Values for density and volume per atom of 9 crystals of two elements come from r2SCAN calculations run in ABINIT. Mean atomic masses are from the formulas, not from the runs.

\begin{tabular}{lrrr}
\hline
crystal & density (g/cm³) & volume per atom (Å³) & mean atomic mass (u) \\
\hline
TiTe2 (CdI2 type) & 6.1 & 27.3 & 101.02 \\
PbS (R3m) & 7.4 & 26.7 & 119.63 \\
PtTe (R-3m) & 11.2 & 23.8 & 161.34 \\
HfS2 (CdI2 type) & 5.8 & 23.2 & 80.87 \\
TiSi (Amm2) & 4.4 & 14.4 & 37.98 \\
MoSi2 (I4/mmm) & 6.3 & 13.4 & 50.71 \\
ZrC (NiAs type) & 6.5 & 13.1 & 51.62 \\
Ti2O (CdI2 type) & 5.1 & 12.2 & 37.24 \\
NbB2 (P6/mmm) & 6.9 & 9.2 & 38.18 \\
\hline
\end{tabular}

TiTe2 has the largest volume per atom (27.3 Å³), NbB2 the smallest (9.2 Å³). A larger volume per atom usually goes with a higher mean atomic mass. One exception is TiTe2. Its volume per atom is larger than that of PtTe (27.3 Å³ vs 23.8 Å³), but its mean atomic mass is lower (101.02 u vs 161.34 u).